Computed mean nearest-neighbour distance and density for crystals that contain antimony

We used VASP with revTPSS to calculate the mean nearest-neighbour distance and density of 10 crystals that contain antimony. The table shows the values. The mean atomic mass needs no calculation. It follows from the formula.

| crystal | mean atomic mass (u) | mean nearest-neighbour distance (Å) | density (g/cm³) |
|---|---|---|---|
| BSbO4 (P6_422) | 33 | 1.544 | 3.7 |
| Al4SbAs3 (P-43m) | 57 | 2.502 | 3.8 |
| Li2BiSbS4 (Pmma) | 59 | 2.679 | 4.8 |
| SrMg2Sb2 (P-3m1) | 76 | 2.978 | 4.2 |
| Ga2SbAs (P-4m2) | 84 | 2.530 | 5.4 |
| CrSb (NiAs type) | 87 | 2.704 | 7.4 |
| AlGa3InSb5 (R3m) | 96 | 2.673 | 5.3 |
| Mo3Sb2 (R-3m) | 106 | 2.747 | 9.2 |
| CdSb (Pbca) | 117 | 2.810 | 6.8 |
| SbTe (rock salt) | 125 | 3.131 | 6.7 |

The density and the mean atomic mass tend to rise together. For CrSb and SbTe the order is not as expected. CrSb has a higher density (7.4 g/cm³ against 6.7 g/cm³) and a lower mean atomic mass (87 u against 125 u).

The lower density of SbTe relative to CrSb comes from the room its atoms take up. Its volume per atom is 30.7 Å³, compared with 19.6 Å³ for CrSb. This outweighs the higher mean atomic mass of SbTe. Of all entries, Mo3Sb2 has the highest density (9.2 g/cm³). BSbO4 has the lowest (3.7 g/cm³).